The table lists the density, volume per atom and isotopically pure lattice thermal conductivity at 300 K of 7 crystals that contain phosphorus, calculated with PET-MAD-S 1.6 in UPET 0.3.1. Mean atomic masses come from the formulas, not from the calculations.

| crystal | mean atomic mass (u) | density (g/cm³) | volume per atom (Å³) | lattice thermal conductivity at 300 K, single isotopes (W/(m K)) |
|---|---|---|---|---|
| AlSiP (R3m) | 29 | 2.32 | 20.570 | 89.34 |
| Al2InP3 (I-4m2) | 44 | 3.27 | 22.138 | 32.27 |
| Ga3P2N (I-4m2) | 48 | 4.66 | 16.927 | 32.67 |
| AlP (P4_2/mnm) | 29 | 2.23 | 21.530 | 56.32 |
| RuP2 (Pnnm) | 54 | 6.16 | 14.642 | 24.60 |
| Al2GaInP4 (P-4m2) | 45 | 3.47 | 21.662 | 28.94 |
| Al2GaInP4 (R3m) | 45 | 3.47 | 21.708 | 29.49 |

A higher mean atomic mass tends to go with a lower isotopically pure lattice thermal conductivity at 300 K. Ga3P2N goes against this: its mean atomic mass is higher than that of Al2GaInP4 (P-4m2) (48 u against 45 u), yet its isotopically pure lattice thermal conductivity at 300 K is higher (32.67 W/(m K) against 28.94 W/(m K)). The isotopically pure lattice thermal conductivity at 300 K ranges from 24.60 W/(m K) for RuP2 to 89.34 W/(m K) for AlSiP.